# Results for crystals that contain selenium: density, mean nearest-neighbour distance and band gap

We calculate density, mean nearest-neighbour distance and band gap for 9 crystals that contain selenium with WC, using GPAW, and list them below. The calculations do not produce the mean atomic mass. The formula determines it.

```
crystal            density (g/cm³)  mean atomic mass (u)  mean nearest-neighbour distance (Å)  band gap (eV)
BaTiSe3 (P3m1)               5.334                  84.4                                 2.70           0.48
CdSe (wurtzite)              5.664                  95.7                                 2.63           0.51
PtSe (rock salt)            12.738                 137.0                                 2.61           0.00
Hg2SeS (P-4m2)               7.767                 128.1                                 2.59           0.00
Zn2TeSe (Pmc2_1)             5.614                  84.3                                 2.49           1.04
WSe2 (P4_2/mnm)              9.001                 113.9                                 2.48           0.00
ZnCd2SeS2 (I-4m2)            5.051                  72.2                                 2.45           0.91
CdCuAgSiSe4 (I-4)            5.557                  78.5                                 2.40           0.21
TlCu2BSe4 (I-4)              6.603                  82.3                                 2.24           0.00
```

Crystals with a larger band gap tend to have a lower density. Not every pair follows the rule. The band gap of CdSe is larger than that of CdCuAgSiSe4, 0.51 eV against 0.21 eV, yet its density, 5.664 g/cm³, is higher than that of CdCuAgSiSe4, 5.557 g/cm³.